# Data brief: bulk modulus and band gap of crystals that contain sodium

Below are bulk modulus and band gap of 11 crystals that contain sodium. None of the values is measured. They were computed in VASP 6.6.1 with PBEsol. Mean atomic mass is derived from the formula. It is not an output of the calculations.

```
crystal              bulk modulus (GPa)  mean atomic mass (u)  band gap (eV)
CsNaF2 (P4/mmm)                      30                 48.47           3.95
RbNaBr2 (P4/mmm)                     17                 67.07           3.66
Na3IO (Pm-3m)                        32                 42.37           2.07
Na3YIn2S6 (C2/m)                     50                 48.32           2.03
NaMgP (P4/nmm)                       40                 26.09           1.62
Na2TlAgO2 (I4mm)                     40                 65.04           0.71
NaGa2AgTe4 (I-4)                     37                 97.59           0.71
NaSb2 (cubic Laves)                  42                 88.84           0.00
Na2AuSn (F-43m)                      43                 90.41           0.00
NaCdSi (P4/nmm)                      37                 54.49           0.00
NaNi2 (cubic Laves)                  97                 46.79           0.00
```

Sorting by band gap roughly reverses the order by bulk modulus. The crystals with a larger band gap mostly show a lower bulk modulus. Na3YIn2S6 goes against this trend. Its band gap is larger than that of NaCdSi, 2.03 eV against 0.00 eV. Yet its bulk modulus is higher, 50 GPa against 37 GPa. PBEsol band gaps usually come out smaller than measured ones.